**Crystals of space group Cm: calculated band gap, formation energy and volume per atom**

For 11 crystals of space group Cm, the band gap, formation energy and volume per atom were computed with PBE. The program used was Quantum ESPRESSO. The table summarises the results. The mean atomic mass given in the table is not a result of the calculations. It follows directly from the chemical formula.

<table>
<tr><th>crystal</th><th>band gap (eV)</th><th>mean atomic mass (u)</th><th>formation energy (eV/atom)</th><th>volume per atom (Å³)</th></tr>
<tr><td>Hf2Ta3MoC6</td><td>0.00</td><td>88.99</td><td>−0.650</td><td>11.478</td></tr>
<tr><td>Li2Pd7Pt7</td><td>0.00</td><td>132.77</td><td>−0.225</td><td>14.996</td></tr>
<tr><td>Ti3Mo3Si5</td><td>0.00</td><td>51.99</td><td>−0.325</td><td>15.277</td></tr>
<tr><td>V5P4Br4</td><td>0.00</td><td>53.71</td><td>−0.485</td><td>18.855</td></tr>
<tr><td>Ga5InSb3As2P</td><td>0.00</td><td>84.13</td><td>−0.220</td><td>27.151</td></tr>
<tr><td>Hf2Ta3WC6</td><td>0.00</td><td>96.31</td><td>−0.635</td><td>11.461</td></tr>
<tr><td>In4SbAsP2</td><td>0.00</td><td>89.74</td><td>−0.176</td><td>29.476</td></tr>
<tr><td>ZrHfTiNi3Sn3</td><td>0.43</td><td>94.42</td><td>−0.603</td><td>18.762</td></tr>
<tr><td>Al6As5P</td><td>1.48</td><td>47.29</td><td>−0.511</td><td>23.078</td></tr>
<tr><td>Cd4B3SbO10</td><td>1.76</td><td>42.43</td><td>−1.649</td><td>12.809</td></tr>
<tr><td>Al6AsPN4</td><td>2.20</td><td>26.98</td><td>−0.957</td><td>13.518</td></tr>
</table>

Among these crystals, the formation energy is highest for In4SbAsP2 and lowest for Cd4B3SbO10, with values of −0.176 eV/atom and −1.649 eV/atom respectively. The table suggests a connection between formation energy and volume per atom. Crystals with a higher formation energy usually show a larger volume per atom as well. The trend does not hold for Li2Pd7Pt7 and Al6As5P. Although the formation energy of Li2Pd7Pt7 is higher (−0.225 eV/atom compared with −0.511 eV/atom), its volume per atom of 14.996 Å³ is smaller than the 23.078 Å³ of Al6As5P.